## Table of minimum direct gaps for crystals that contain barium

The table lists the minimum direct gaps of 10 crystals that contain barium, as calculated with WC in FLEUR. The calculations were done on structures that had previously been relaxed with PBEsol. The mean atomic mass is derived from the formula of each crystal rather than calculated.

| crystal | mean atomic mass (u) | minimum direct gap (eV) |
|---|---|---|
| Ba2YBiO6 (Fm-3m) | 66.85 | 2.286 |
| BaZr2SnO6 (Pmm2) | 53.45 | 2.956 |
| BaSrHf2O6 (R3m) | 67.79 | 3.668 |
| Ba3ZrTi2O9 (P-3m1) | 49.53 | 2.291 |
| BaCl2 (fluorite) | 69.41 | 5.622 |
| Ba2PCl (R-3m) | 85.27 | 1.039 |
| BaSr2S3 (P-3m1) | 68.12 | 2.462 |
| BaF2 (fluorite) | 58.44 | 7.036 |
| BaCa3O4 (C2/m) | 40.20 | 3.020 |
| Ba2YNbO6 (Fm-3m) | 55.25 | 3.058 |

The minimum direct gap of BaF2, 7.036 eV, is the largest value in the table. At the other end, 1.039 eV is obtained for Ba2PCl. When the mean atomic mass and the minimum direct gap are compared across the table, no consistent relation is found.